**Density and mean nearest-neighbour distance across crystals that contain platinum, computed values**

The values in the table are computed ones: the density and mean nearest-neighbour distance of 14 crystals that contain platinum, from PBEsol runs in SIESTA 5.4.2.

```
crystal             density (g/cm³)  mean nearest-neighbour distance (Å)
K2PtBr6 (Fm-3m)                 4.8                                 2.72
Al6CoPt (P-6m2)                 5.8                                 2.45
Mg3PtTe2Se2 (Pmmm)              6.2                                 2.76
ZrTi2PtSi4 (Pm)                 6.7                                 2.49
TiNi2PtSi4 (Pm)                 7.0                                 2.34
CoNi6PtSi8 (Pm)                 7.1                                 2.29
BaPt4O8 (R-3m)                  8.2                                 2.12
Al2Ni5Pt (R-3m)                 9.6                                 2.41
SrTiGa2Pt2 (Imm2)               9.6                                 2.66
PtGe2 (Pnnm)                   10.6                                 2.51
Hf2NiPt5Si8 (Pm)               10.8                                 2.45
SrCaPt6O8 (Pm-3)               12.1                                 2.11
Ag5Pt3 (R-3m)                  14.7                                 2.80
FePt (R-3m)                    15.4                                 2.66
```

In the mean nearest-neighbour distance column the two ends are Ag5Pt3 and SrCaPt6O8: Ag5Pt3 has the largest mean nearest-neighbour distance with 2.80 Å, and SrCaPt6O8 the smallest mean nearest-neighbour distance with 2.11 Å. Knowing the density of a crystal in this table tells you little about its mean nearest-neighbour distance.

Bear in mind that these calculations say nothing about whether every crystal here can be made, and some are known only on paper.